I calculated the Poisson's ratio, mean nearest-neighbour distance and Debye temperature for 17 crystals that contain oxygen with MACE-MPA-0, using MACE 0.3.16, and put the results in the table below.

| crystal | Poisson's ratio | mean nearest-neighbour distance (Å) | elastic Debye temperature (K) |
|---|---|---|---|
| KNbO3 (cubic perovskite) | 0.24 | 2.20 | 661.74 |
| ScInB2O6 (R-3) | 0.29 | 1.54 | 615.47 |
| CrFeO3 (R32) | 0.26 | 2.02 | 544.59 |
| Ba2NbAlO6 (Fm-3m) | 0.25 | 2.16 | 543.12 |
| Ba2NbGaO6 (P4/mmm) | 0.25 | 2.17 | 487.78 |
| Sc3BiO6 (R3) | 0.31 | 2.12 | 478.51 |
| Sr2HfRuO6 (P4/mmm) | 0.29 | 2.19 | 474.10 |
| Ba3Nb2SnO9 (P4/mmm) | 0.26 | 2.25 | 456.21 |
| YScIn2O6 (P-3m1) | 0.34 | 2.15 | 440.13 |
| HfCoO3 (R3c) | 0.32 | 2.06 | 423.86 |
| BaTaPO2 (P4/mmm) | 0.28 | 2.36 | 372.01 |
| ZrHf2TiO2 (C2/m) | 0.32 | 2.26 | 363.32 |
| KNaLi6Pb2O8 (P1) | 0.29 | 2.05 | 352.47 |
| Zn3CuO4 (P3m1) | 0.39 | 1.99 | 347.35 |
| La2MnCdO6 (R3) | 0.36 | 2.07 | 339.85 |
| InAu2BiO4 (P-3m1) | 0.37 | 2.12 | 213.55 |
| Zn2AgBiO4 (Pmc2_1) | 0.40 | 2.09 | 197.85 |

Of all the crystals listed, KNbO3 has the highest Debye temperature and Zn2AgBiO4 the lowest Debye temperature: 661.74 K and 197.85 K, respectively. There is a general tendency for the Poisson's ratio to be lower where the Debye temperature is higher, with some exceptions. It doesn't hold for Sc3BiO6 and BaTaPO2. With 478.51 K against 372.01 K, Sc3BiO6 has the higher Debye temperature of the two, yet its Poisson's ratio (0.31) is higher than that of BaTaPO2 (0.28). Calculations of this kind can't show whether all of these crystals can be made. A few of them exist only on paper so far.